**Density of states near the Fermi level, distance to the site's neighbours and change in volume per atom across gallium-doped crystals**

We now look at 9 gallium-doped crystals. Their density of states near the Fermi level, distance to the site's neighbours and change in volume per atom, as given below, come from LDA calculations carried out in CP2K.

| crystal | crystal structure | defect | DOS within 0.4 eV of the Fermi level (states/eV per atom) | mean distance to neighbours (Å) | change in volume (%) |
|---|---|---|---|---|---|
| PbO2 | Pnma | Ga-doped, cell of 24 atoms | 0.584 | 2.130 | −1.87 |
| GeSb2Te4 | R-3m | Ga-doped, cell of 28 atoms | 0.465 | 2.895 | −0.33 |
| Mg4InSb | R-3m | Ga-doped, cell of 24 atoms | 0.217 | 2.791 | −2.69 |
| CdSnSe2 | P4/mmm | Ga-doped, cell of 32 atoms | 0.197 | 2.932 | −0.12 |
| NaAlSi | P4/nmm | Ga-doped, cell of 24 atoms | 0.180 | 2.599 | −0.14 |
| SiSn2C | P-4m2 | Ga-doped, cell of 32 atoms | 0.177 | 2.244 | −1.50 |
| Ge | diamond | Ga-doped, cell of 32 atoms | 0.138 | 2.400 | 0.14 |
| SiGeSn2 | P3m1 | Ga-doped, cell of 32 atoms | 0.129 | 2.518 | 0.24 |
| Si3Ge4C | P3m1 | Ga-doped, cell of 32 atoms | 0.112 | 2.305 | 0.02 |

The highest density of states near the Fermi level in the table belongs to Ga-doped PbO2 (0.584 states/eV per atom). The lowest density of states near the Fermi level belongs to Ga-doped Si3Ge4C (0.112 states/eV per atom). Crystals with a higher density of states near the Fermi level mostly have a smaller change in volume per atom, although this is a tendency rather than a strict rule. Not every pair follows this. Although Ga-doped CdSnSe2 has a higher density of states near the Fermi level than Ga-doped SiSn2C (0.197 states/eV per atom against 0.177 states/eV per atom), its change in volume per atom is larger (−0.12 % against −1.50 %).